Results for crystals that contain molybdenum: density of states near the Fermi level and density

The table gives density of states near the Fermi level and density of 19 crystals that contain molybdenum. These are calculated values, obtained with BEEF-vdW in VASP.

| crystal | structure | DOS within 0.2 eV of the Fermi level (states/eV per atom) | density (g/cm³) |
|---|---|---|---|
| PtWMo2 | Amm2 | 0.86 | 15.011 |
| PtIrMo6 | Pm-3 | 1.30 | 12.701 |
| AgPtMo6 | Pm-3 | 0.96 | 11.399 |
| CuPtMo6 | Pm-3 | 0.91 | 11.236 |
| RuMo2 | I4/mmm | 1.31 | 10.492 |
| HfMo2C3 | P-3m1 | 0.54 | 10.177 |
| HfMoSi | P-62m | 1.08 | 10.096 |
| TaAlMoC | P6_3mc | 0.44 | 9.404 |
| Mo3N | P6_322 | 0.72 | 9.382 |
| Ni4Mo | I4/m | 1.09 | 9.276 |
| TiAlWMo | P4mm | 0.58 | 9.255 |
| Cu2Mo | P6/mmm | 0.98 | 9.237 |
| MoC | WC type | 0.22 | 8.584 |
| VMo | CsCl type | 0.72 | 8.386 |
| NbMoSi | P-62m | 0.40 | 7.735 |
| AlCuMo | Imma | 0.49 | 7.447 |
| TaMo2Te4Se2 | P3m1 | 0.49 | 7.261 |
| TiMo2Si6 | C222 | 0.38 | 5.512 |
| MoSiC2 | P6_3mc | 0.36 | 5.233 |

Crystals with a higher density mostly have a higher density of states near the Fermi level as well. Compare HfMo2C3 and Cu2Mo. Density: 10.177 g/cm³ and 9.237 g/cm³. Density of states near the Fermi level: 0.54 states/eV per atom and 0.98 states/eV per atom. So HfMo2C3 has the higher density but the lower density of states near the Fermi level. The density of states near the Fermi level of RuMo2 is the highest in the set (1.31 states/eV per atom). The density of states near the Fermi level of MoC is the lowest (0.22 states/eV per atom).